The numbers below are calculated, not measured: distance to the site's neighbours and change in volume per atom for 12 tin-doped crystals, obtained with MACE-MPA-0+D3(BJ) in MACE 0.3.16.

```
crystal,crystal structure,defect,mean distance to neighbours (Å),change in volume (%)
ScGaIn2O6,R3,"Sn-doped, cell of 40 atoms",2.09,1.586
GaInN2,R3m,"Sn-doped, cell of 28 atoms",2.12,2.034
AlBPN,P3m1,"Sn-doped, cell of 36 atoms",2.12,2.018
Y3InN4,R-3m,"Sn-doped, cell of 32 atoms",2.33,-0.706
BeCdGe2P4,I-4,"Sn-doped, cell of 40 atoms",2.53,1.159
Al3As2P,I-4m2,"Sn-doped, cell of 30 atoms",2.60,0.511
GaAlAs2,R3m,"Sn-doped, cell of 28 atoms",2.62,1.920
GaTlTeSe,P-6m2,"Sn-doped, cell of 32 atoms",2.78,0.505
MoS2,P6_3/mmc,"Sn-doped, cell of 24 atoms",2.81,0.798
BiSbTe2Se,Cm,"Sn-doped, cell of 30 atoms",3.02,-0.793
HgTe,zinc blende,"Sn-doped, cell of 32 atoms",3.10,2.101
ScSbTe2Se,Cm,"Sn-doped, cell of 30 atoms",3.26,1.985
```

Sorting by change in volume per atom doesn't put the distance to the site's neighbours values in any recognisable order for this table. The mean distance to the site's neighbours is 3.04 Å for the 4 crystals that contain tellurium and 2.40 Å for all the others. With a change in volume per atom of 2.018 % for Sn-doped AlBPN and 1.985 % for Sn-doped ScSbTe2Se, the two are close in that respect, yet the distance to the site's neighbours is quite different (2.12 Å versus 3.26 Å).